### Results for point defects in crystals that contain lanthanum: maximum shift of a host atom, outward shift of the neighbours and defect formation energy

The table lists the maximum shift of a host atom, outward shift of the neighbours and defect formation energy of 14 point defects in crystals that contain lanthanum, calculated with PET-MAD-S 1.6 in UPET.

\begin{tabular}{lrrrrr}
\hline
crystal & crystal structure & defect & max. shift of a host atom (Å) & mean outward shift of neighbours (Å) & defect formation energy (eV) \\
\hline
LaPd2Sb2 & P4/nmm & Sb vacancy (5-fold site), cell of 29 atoms & 1.725 & -0.622 & 2.51 \\
LaAgSb2 & P4/nmm & Sb vacancy (4-fold site), cell of 31 atoms & 0.209 & -0.209 & 2.25 \\
LaYSi & I4/mmm & Y vacancy, cell of 29 atoms & 0.535 & -0.118 & 0.51 \\
LaScPd6 & P4/mmm & Pd vacancy (next to 8 Pd and 4 Sc), cell of 31 atoms & 0.044 & -0.029 & 2.00 \\
LaIn3 & Cu3Au type & In vacancy, cell of 31 atoms & 0.037 & -0.023 & 0.50 \\
LaTiGe2 & Cmcm & Ti vacancy, cell of 31 atoms & 0.056 & -0.018 & 1.64 \\
LaB6 & Pm-3m & La vacancy, cell of 27 atoms & 0.012 & -0.011 & 4.48 \\
La2Mg17 & P6\_3/mmc & La vacancy (18-fold site), cell of 37 atoms & 0.107 & 0.024 & 2.73 \\
LaY3Al8 & P-4m2 & La-on-Y antisite (next to 12 Al and 4 Y), cell of 24 atoms & 0.044 & 0.031 & 0.18 \\
LaAlRu & Imma & Ru vacancy, +2.25\% biaxial strain in the (001) plane, cell of 23 atoms & 0.198 & 0.034 & 0.97 \\
BaLaMg4 & F-43m & La vacancy, cell of 23 atoms & 0.163 & 0.053 & 1.28 \\
LaB4C2 & Amm2 & B vacancy (8-fold site), cell of 27 atoms & 0.195 & 0.068 & 1.04 \\
KLaZnH6 & P3m1 & La vacancy, cell of 53 atoms & 0.305 & 0.258 & 5.10 \\
LaRh3B2 & P6/mmm & La-on-Rh antisite, cell of 36 atoms & 0.838 & 0.309 & 3.75 \\
\hline
\end{tabular}

With 1.725 Å, the Sb vacancy in LaPd2Sb2 has the largest maximum shift of a host atom of all, while the maximum shift of a host atom of the La vacancy in LaB6, 0.012 Å, is the smallest in the table. No tendency connects the defect formation energy with the maximum shift of a host atom among these crystals. The defects carry no charge, and atoms removed or added are exchanged with the pure elements.